The following table reports calculated values of the formation energies for 13 crystals that contain boron, obtained at the r2SCAN level in VASP. Unlike the other entries, the mean atomic mass is taken from the formula rather than from the calculations.

| crystal | structure | formation energy (eV/atom) | mean atomic mass (u) |
|---|---|---|---|
| InB4Sb5 | Cm | 0.36 | 76.69 |
| Al3BSb4 | Pmm2 | 0.33 | 72.35 |
| GaB5Sb6 | Cm | 0.33 | 71.19 |
| Ga4B3Sb7 | R3m | 0.17 | 83.12 |
| CaBAs | C2/m | 0.15 | 41.94 |
| AlBSbN | R3m | 0.05 | 43.39 |
| GaB6As | C2 | 0.01 | 26.19 |
| GaB4As5 | Cm | −0.07 | 48.76 |
| AlGaW2B2 | Amm2 | −0.24 | 81.00 |
| Al2BAsP2 | P3m1 | −0.30 | 33.61 |
| B5As2P3 | R3m | −0.32 | 29.68 |
| In2B3N5 | Imm2 | −0.35 | 33.21 |
| ScBN2 | P3m1 | −0.84 | 20.95 |

At one end of the range of formation energies stands InB4Sb5 with 0.36 eV/atom, at the other ScBN2 with −0.84 eV/atom. Taken together, the entries show the mean atomic mass growing with the formation energy in most cases, so that a higher formation energy mostly goes with a higher mean atomic mass. One pair that goes against it is CaBAs and AlGaW2B2. Although CaBAs has the higher formation energy, 0.15 eV/atom compared with −0.24 eV/atom, its mean atomic mass of 41.94 u is lower than the 81.00 u of AlGaW2B2. Likewise, GaB6As has a higher formation energy than Al2BAsP2, with 0.01 eV/atom against −0.30 eV/atom, but its mean atomic mass of 26.19 u is nonetheless lower than that of Al2BAsP2, which is 33.61 u. Those 5 crystals in the table that contain antimony show a mean formation energy of 0.25 eV/atom, the rest one of −0.24 eV/atom.